## On the elastic constant C12, Debye temperature and formation energy of crystals that contain nickel

In the table that follows, 8 crystals that contain nickel are listed together with their elastic constant C12, Debye temperature and formation energy. These values were not measured but calculated, with MACE-MPA-0 in MACE 0.3.16.

```
crystal    structure  C12 (GPa)  elastic Debye temperature (K)  formation energy (eV/atom)
CoNiB2        P4/mmm        275                            712                     -0.1010
Fe3Co2Ni       P-3m1        134                            454                     -0.0129
SrNiWAs2       I-4m2         66                            215                     -0.4333
NiCuRu          I4mm        132                            412                      0.1582
FeNi2Pd          R3m        133                            419                      0.0573
Co2NiPd        P-6m2        162                            452                      0.0955
AlNiCu2         R-3m         94                            411                     -0.0109
MnCoNi9Pt       P4mm        163                            460                     -0.0532
```

Among the crystals of the table, CoNiB2 had the highest elastic constant C12, at 275 GPa, and SrNiWAs2 the lowest, at 66 GPa. Crystals with a higher Debye temperature tended to have a higher elastic constant C12 as well.

One exception was Fe3Co2Ni: its Debye temperature was higher than that of Co2NiPd (454 K against 452 K), yet its elastic constant C12, 134 GPa, was lower than the 162 GPa of Co2NiPd. The 4 crystals that contain cobalt had a mean elastic constant C12 of 184 GPa, the others one of 106 GPa.